The table lists the formation energy, elastic constant C12, density and volume per atom of 12 crystals of space group P6_3mc. All values were calculated with PET-OMAD-S in UPET 0.3.1.

```
crystal	formation energy (eV/atom)	C12 (GPa)	density (g/cm³)	volume per atom (Å³)
VGaC2	0.41	153.3	5.07	11.858
NbAlC2	0.12	146.7	4.58	13.039
TaInC2	0.51	136.6	8.81	15.070
TaSiC2	0.08	111.2	7.92	12.220
TiAlWC	-0.51	95.1	8.55	13.151
ScTaInC	-0.62	66.4	9.02	16.239
LaCdGe	-0.55	57.5	7.15	25.061
BeHgS2	-0.52	45.2	5.95	19.097
HgCdTe2	-0.25	35.0	6.85	34.445
NaSnAs	-0.31	16.6	4.47	26.836
KGeSb	-0.27	15.6	4.14	31.249
KSnSb	-0.34	15.3	4.35	35.571
```

The elastic constant C12 ranges from 15.3 GPa for KSnSb to 153.3 GPa for VGaC2. Crystals with a larger volume per atom mostly have a lower elastic constant C12. One exception is NbAlC2. It has a larger volume per atom than TaSiC2 (13.039 Å³ against 12.220 Å³), but a higher elastic constant C12 (146.7 GPa against 111.2 GPa).